## Results of a calculation of minimum direct gaps for crystals of space group Immm

For this numerical experiment the minimum direct gaps of 9 crystals of space group Immm were calculated with G0W0@PBE, using VASP 6.6.1, and the results are collected in the following table. The geometries entering the calculations had been obtained earlier by relaxation with PBE. The mean atomic mass is included for comparison. It follows from the formula and is not an outcome of the calculations.

```
crystal	mean atomic mass (u)	minimum direct gap (eV)
Si3GeO8	23.7	6.0
LiC	9.5	5.6
NaO	19.5	5.3
Al2BN3	17.8	4.5
SiGe3O8	31.2	4.0
Al2GaN3	27.6	4.0
Zr3GeO8	39.5	3.5
Al2InN3	35.1	3.4
YIn2N3	60.1	0.9
```

Crystals with a larger minimum direct gap tend to have a lower mean atomic mass, although the trend is not strict. One pair that departs from this trend is Si3GeO8 and Al2BN3. Although the minimum direct gap of Si3GeO8 is larger (6.0 eV compared with 4.5 eV), its mean atomic mass of 23.7 u is higher than the 17.8 u found for Al2BN3. Of all the crystals listed, Si3GeO8 shows the largest minimum direct gap (6.0 eV) and YIn2N3 the smallest (0.9 eV). The mean minimum direct gap amounts to 3.2 eV among the 4 crystals that contain nitrogen and to 4.9 eV among the remaining ones.